Below are density and volume per atom of 8 crystals that contain silicon, calculated with PBE using SIESTA. The mean atomic mass is not a calculated result. It follows from the formula.

<table>
<tr><th>crystal</th><th>mean atomic mass (u)</th><th>density (g/cm³)</th><th>volume per atom (Å³)</th></tr>
<tr><td>Si4Sn (Imma)</td><td>46.2</td><td>3.25</td><td>23.6</td></tr>
<tr><td>VW2MoSi8 (P-1)</td><td>61.6</td><td>7.56</td><td>13.5</td></tr>
<tr><td>TaSi3C4 (P3m1)</td><td>39.2</td><td>5.60</td><td>11.6</td></tr>
<tr><td>Si2Ge3Sn (I-4m2)</td><td>65.5</td><td>4.37</td><td>24.9</td></tr>
<tr><td>WSiC2 (P-4m2)</td><td>59.0</td><td>8.08</td><td>12.1</td></tr>
<tr><td>YAgSi (P-62m)</td><td>75.0</td><td>6.15</td><td>20.2</td></tr>
<tr><td>ZrSi5C6 (P3m1)</td><td>25.3</td><td>3.63</td><td>11.6</td></tr>
<tr><td>CoMoSi2 (P4/mmm)</td><td>52.8</td><td>6.98</td><td>12.6</td></tr>
</table>

Crystals with a higher mean atomic mass mostly have a larger volume per atom as well. Compare VW2MoSi8 with Si4Sn. VW2MoSi8 has the higher mean atomic mass, 61.6 u against 46.2 u, and still its volume per atom of 13.5 Å³ is smaller than the 23.6 Å³ of Si4Sn.